**Crystals that contain tin: minimum optical phonon frequency and elastic constant C12**

What we had here were 9 crystals that contain tin, and for each of them we calculated the minimum optical phonon frequency and elastic constant C12 with PET-OMAD-S, using UPET.

```
crystal,structure,min. optical phonon at Γ (cm⁻¹),C12 (GPa)
SiSn2Pb,P3m1,21.6,31.68
Na2AuSn,F-43m,69.2,37.66
Mg2GeSnP4,I-4,85.1,50.42
Ca2SiSnP4,I-4,52.4,53.31
CdSnSbP,R3m,33.5,54.77
SnN3,R-3m,102.0,97.86
PtSn,NiAs type,79.4,117.59
LiNi2Sn,Heusler,153.9,122.35
Zn2GeSnO6,R3,114.7,156.75
```

LiNi2Sn stood out with the highest minimum optical phonon frequency of the set, 153.9 cm⁻¹, and SiSn2Pb with the lowest minimum optical phonon frequency, 21.6 cm⁻¹. When we lined up elastic constant C12 against minimum optical phonon frequency, the crystals with a higher elastic constant C12 mostly had a higher minimum optical phonon frequency too, though not in every case. Take CdSnSbP and Na2AuSn. CdSnSbP had a higher elastic constant C12 (54.77 GPa vs. 37.66 GPa) but a lower minimum optical phonon frequency (33.5 cm⁻¹ vs. 69.2 cm⁻¹), which went against the trend.

We should keep in mind that calculations of this kind do not settle whether all of these crystals can be made. Some are known only on paper.